Calculations with PBEsol in Quantum ESPRESSO 7.5 provided the maximum atomic spin moment and gap between filled and empty levels of the 10 point defects in crystals that contain lithium listed here.

\begin{tabular}{lrrrr}
\hline
crystal & crystal structure & defect & max. spin moment of an atom (μB) & gap between filled and empty levels (eV) \\
\hline
LiFeF3 & P2\_13 & Li vacancy, cell of 39 atoms & 3.47 & 0.000 \\
LiHf2BiO6 & R3 & Ni-doped, cell of 40 atoms & 0.99 & 0.000 \\
LiCl & Immm & O-doped, +1.6\% biaxial strain in the (110) plane, cell of 32 atoms & 0.72 & 0.557 \\
Li8ZrO6 & R-3 & 8.33\% N & 0.56 & 0.389 \\
Li4NF & I4\_1/a & C-doped, cell of 48 atoms & 0.43 & 0.221 \\
Li3N & P6/mmm & Li vacancy (2-fold site), cell of 31 atoms & 0.30 & 0.000 \\
LiNbO3 & R-3 & Ge-doped, cell of 40 atoms & 0.19 & 0.000 \\
Li8SnO6 & R-3 & 6.25\% Pb & 0.12 & 0.142 \\
LiH2N & I-4 & Li vacancy (4-fold site), cell of 31 atoms & 0.06 & 0.000 \\
LiF & rock salt & Li interstitial, cell of 33 atoms & 0.03 & 0.876 \\
\hline
\end{tabular}

In this table, the maximum atomic spin moment and the gap between filled and empty levels show no clear relation.